## Calculated band gaps of crystals that contain aluminium

For 11 crystals that contain aluminium, the band gaps given here were obtained from HSE06 calculations carried out with VASP. Each structure entered these calculations after a prior relaxation with PBEsol. The mean atomic mass listed in the table is not a result of the calculations but follows directly from the chemical formula.

```
crystal	band gap (eV)	mean atomic mass (u)
Al3GaO6 (R3)	6.73	24.67
Al3InO6 (C2/m)	4.97	29.18
Sc2AlGaN4 (P4/mmm)	1.51	30.33
YAl2InO6 (P-3m1)	4.31	35.37
AlGa3P2N2 (P3m1)	0.00	40.76
AlIn2N3 (P3m1)	1.38	49.77
YAlIn2N4 (Pm)	1.61	50.19
AlGaSbN (Pmm2)	0.00	58.12
AlIn2P3 (P3m1)	2.10	58.26
AlIn2As3 (P3m1)	1.12	80.23
AlIn3Sb2P2 (R3m)	0.00	84.61
```

The band gap and the mean atomic mass tend to move in opposite directions: where the band gap is larger, the mean atomic mass is mostly lower. AlIn2P3 and AlGa3P2N2 go against this: AlIn2P3 has the larger band gap of the two (2.10 eV against 0.00 eV), yet its mean atomic mass is higher (58.26 u against 40.76 u). The comparison of AlIn2As3 with AlGaSbN yields an exception too, because the band gap of AlIn2As3 is larger (1.12 eV against 0.00 eV) and yet its mean atomic mass is higher, 80.23 u as opposed to 58.12 u for AlGaSbN.